# Computed mean nearest-neighbour distance and band gap of selected crystals that contain aluminium

The table below gives the mean nearest-neighbour distance and band gap of 16 crystals that contain aluminium. All values were calculated with TPSS in VASP 6.6.1.

```
crystal              mean nearest-neighbour distance (Å)  band gap (eV)
Al7GaN8 (Pmm2)                                    1.9004           3.17
AlGa2N3 (P3m1)                                    1.9257           2.17
Al5InN6 (Pm)                                      1.9094           2.14
Rb2AlAuF6 (Fm-3m)                                 2.1511           1.49
AlInAsP (Pmm2)                                    2.4675           1.13
AlIn2As2P (Cm)                                    2.4764           0.69
Al2GaInSb4 (I-42m)                                2.6975           0.63
Sc3AlN4 (R-3m)                                    2.1923           0.26
CaAl2 (cubic Laves)                               2.9830           0.00
Ti3Al6CuPt2 (Imm2)                                2.6887           0.00
Al2NiRu (I4/mmm)                                  2.5282           0.00
LaAl2Ge2 (P-3m1)                                  2.6792           0.00
Al3Mo2 (Fmmm)                                     2.6755           0.00
Al3PN2 (P3m1)                                     1.9712           0.00
AlGaIn4Sb6 (Cm)                                   2.7758           0.00
Zr10AlSnPb6 (P-31m)                               2.9216           0.00
```

As a rule, the mean nearest-neighbour distance is smaller where the band gap is larger, though the rule is not strict. One exception is Al2GaInSb4. Its band gap is larger than that of Al3PN2 (0.63 eV against 0.00 eV), and still its mean nearest-neighbour distance, at 2.6975 Å, is larger than that of Al3PN2, at 1.9712 Å. No crystal in the table exceeds the mean nearest-neighbour distance of CaAl2, which is 2.9830 Å, and none falls below that of Al7GaN8, which is 1.9004 Å.